In this exercise we look at 8 point defects in crystals that contain silicon. Their maximum shift of a host atom and outward shift of the neighbours were calculated with PET-OMat-S, using UPET, and are listed in the table.

```
crystal	crystal structure	defect	max. shift of a host atom (Å)	mean outward shift of neighbours (Å)
Pt2Si	I4/mmm	Si vacancy, cell of 23 atoms	0.029	-0.029
WSiGe	Fmm2	Si-on-Ge antisite (next to 1 Ge, 4 Si and 5 W), cell of 27 atoms	0.034	-0.025
Pt2SiGe	Pmma	Si-on-Ge antisite, cell of 32 atoms	0.085	-0.068
Ti3VSi4	Pmmm	V-on-Si antisite (site 1 of 2), cell of 32 atoms	0.173	-0.029
Si4SnC5	R3m	Sn-on-Si antisite (site 3 of 4), cell of 30 atoms	0.218	0.211
SiGe	R3m	Ge vacancy (site 1 of 4), cell of 31 atoms	0.387	-0.159
Si5C	P-6m2	Si vacancy (site 4 of 5), cell of 35 atoms	0.456	-0.408
SiS2	I-42d	S vacancy, cell of 23 atoms	0.517	-0.357
```

A larger maximum shift of a host atom mostly goes with a smaller outward shift of the neighbours in this table. Compare the Sn-on-Si antisite in Si4SnC5 with the Si vacancy in Pt2Si. The maximum shift of a host atom of the Sn-on-Si antisite in Si4SnC5 is larger (0.218 Å against 0.029 Å), while its outward shift of the neighbours is larger (0.211 Å against -0.029 Å).